This page collects calculated formation energy and Debye temperature for 12 crystals that contain phosphorus. The calculations used PET-OMAD-S in UPET.

```
crystal,structure,formation energy (eV/atom),elastic Debye temperature (K)
Ga5InAs4P2,Pm,-0.3017,313.1
TaP2,C2/m,-0.7776,453.1
Zn6P3I2Br,P31m,-0.3416,191.7
ZnSnAsP,Cc,-0.1644,290.1
Al2AsP,P4/mmm,-0.2800,389.4
Cu3PS4,I-42m,-0.3329,366.9
Ga4InAs2P3,Cm,-0.3205,328.9
CaMg2PN,P4/mmm,-0.8839,635.2
Al6SbAs4P,P3m1,-0.3738,347.6
Nb3AsP2,Cm,-0.9801,461.3
Al3AsP2,P3m1,-0.5170,449.0
Ga4SbP3,P-43m,-0.2822,348.8
```

The Debye temperature ranges from 191.7 K for Zn6P3I2Br to 635.2 K for CaMg2PN. In this table, the Debye temperature tends to drop as the formation energy rises. An example against the trend: Al2AsP has a formation energy of −0.2800 eV/atom, Zn6P3I2Br one of −0.3416 eV/atom. The Debye temperature of Al2AsP is 389.4 K, which is higher than 191.7 K for Zn6P3I2Br.

Calculations like these do not show which crystals can be made. A few of the crystals listed exist only on paper.